Below you will find band gap, formation energy and density of 15 crystals of space group C2. The numbers come from WC calculations run in SIESTA.

```
crystal	band gap (eV)	formation energy (eV/atom)	density (g/cm³)
Ta3NbGe2Se2	0.00	-0.384	11.12
TaNb3P4	0.00	-1.077	7.74
BiSbSe3	0.25	-0.256	7.05
Al3GaFe2	0.17	-0.272	5.71
Zr2HfTiSO7	1.81	-3.089	5.22
MgScZr6Si8	0.00	-0.854	4.99
ScInGe2O7	2.65	-2.166	4.89
GeSn3Se8	0.89	-0.258	4.87
MgSc4HfIn2O12	2.59	-2.891	4.73
Zr2HfTiS4O4	0.56	-2.290	4.73
SnC2O6	2.38	-1.170	4.47
Cu4SiCO6	1.54	-0.975	3.90
Si2SnO6	3.02	-2.190	3.74
Si3Se2O4	2.37	-1.795	3.21
Ti3Se2O4	1.38	-2.288	2.76
```

Sorting by band gap mostly sorts by density in reverse: crystals with a larger band gap generally show a lower density. The trend breaks for ScInGe2O7 and Ti3Se2O4. With 2.65 eV against 1.38 eV, the band gap of ScInGe2O7 is larger, while its density of 4.89 g/cm³ is higher than the 2.76 g/cm³ of Ti3Se2O4. Zr2HfTiSO7 and Zr2HfTiS4O4 do not follow the trend either. The band gap of Zr2HfTiSO7 is larger (1.81 eV versus 0.56 eV), while its density is higher (5.22 g/cm³ versus 4.73 g/cm³ for Zr2HfTiS4O4). For density, the mean is 4.18 g/cm³ across the 9 crystals that contain oxygen and 6.91 g/cm³ across the others.

As a rule, band gaps calculated with WC are smaller than the measured ones.